We computed density, formation energy and density of states near the Fermi level with PBEsol in GPAW for 21 crystals of three elements, and the table gives the results. The formula alone gives the mean atomic mass, so that column does not depend on the calculations.

```
crystal           structure  mean atomic mass (u)  density (g/cm³)  formation energy (eV/atom)  DOS within 0.2 eV of the Fermi level (states/eV per atom)
TiIr2W               P4/mmm                 154.0             17.4                      -0.522                                                       0.85
HfWN                     Cm                 125.4             15.7                      -0.896                                                       0.32
TaCo2Rh              P4/mmm                 100.4             13.2                      -0.364                                                       0.85
Ga2Cd3Pt3              Pmm2                 132.7             13.2                      -0.230                                                       0.32
TiTa2C3              I4/mmm                  74.3             11.6                      -0.798                                                       0.31
TaHgO3     cubic perovskite                  85.9             11.1                      -1.889                                                       0.30
CuAuSn2                Pnnm                 124.5             10.1                      -0.150                                                       0.32
Al2WMo5               P-4m2                  89.7             10.0                      -0.213                                                       0.44
Ga2Cu3Ag3             P-6m2                  81.7              9.4                      -0.018                                                       0.30
Pd2SiGe                Pmma                  78.4              8.9                      -0.503                                                       0.25
NbMoAs2               P-6m2                  84.7              8.6                      -0.134                                                       0.71
Zr6ZnPt                Pm-3                 101.0              8.5                      -0.360                                                       1.26
Co2MoSi             Heusler                  60.5              8.5                      -0.136                                                       1.68
SrIrGe3                I4mm                  99.5              8.3                      -0.581                                                       0.34
Ti6AgIr                Pm-3                  73.4              7.8                      -0.294                                                       1.31
AlMoC                  P31m                  45.0              6.3                       0.005                                                       0.65
CuGeSe3                 R3c                  74.6              6.1                      -0.084                                                       0.54
NaLiGa8                C2/m                  58.8              5.0                      -0.135                                                       0.21
Ti2SiC                 Pmm2                  34.0              4.2                      -0.360                                                       0.58
TiNbAl6                C2/m                  37.8              4.0                      -0.416                                                       0.33
WTeS6                P4/mmm                  63.0              3.7                       0.416                                                       0.70
```

The formation energy and the density of states near the Fermi level appear to vary independently across this table.